I've put the densities of states near the Fermi level of 15 crystals that contain boron into the table below. The figures come from r2SCAN calculations run in GPAW 26.7.0. I should mention that the crystal structures were relaxed beforehand with PBEsol, not with the method used here. Unlike the other values, the mean atomic mass does not depend on the calculations, only on the formula.

\begin{tabular}{lrrr}
\hline
crystal & structure & DOS within 0.2 eV of the Fermi level (states/eV per atom) & mean atomic mass (u) \\
\hline
AlB2 & P6/mmm & 0.12 & 16.2 \\
Na2GaBC2 & P-6m2 & 0.12 & 25.1 \\
LaB6 & Pm-3m & 0.12 & 29.1 \\
SrHfB4C4 & P4/m & 0.08 & 35.7 \\
FeCoB & Ima2 & 0.48 & 41.9 \\
CoNiB & Ima2 & 0.70 & 42.8 \\
Na2TlBC2 & P-6m2 & 0.24 & 47.5 \\
AlWB3 & Cm & 0.09 & 48.7 \\
Ti6SiSnB & P-6 & 0.54 & 49.4 \\
Sc6InB2Sb & P4/mmm & 0.23 & 52.8 \\
FeNiMo4B4 & C2/m & 0.43 & 54.2 \\
HfB2 & P6/mmm & 0.09 & 66.7 \\
In2BAs3 & P3m1 & 0.05 & 77.5 \\
Zr6SiSnB & P-6 & 0.60 & 78.3 \\
Hf6SiSnB & P-6 & 0.43 & 136.5 \\
\hline
\end{tabular}

The density of states near the Fermi level is highest for CoNiB, at 0.70 states/eV per atom, and lowest for In2BAs3, at 0.05 states/eV per atom. I can't see any clear relation between mean atomic mass and density of states near the Fermi level in this table.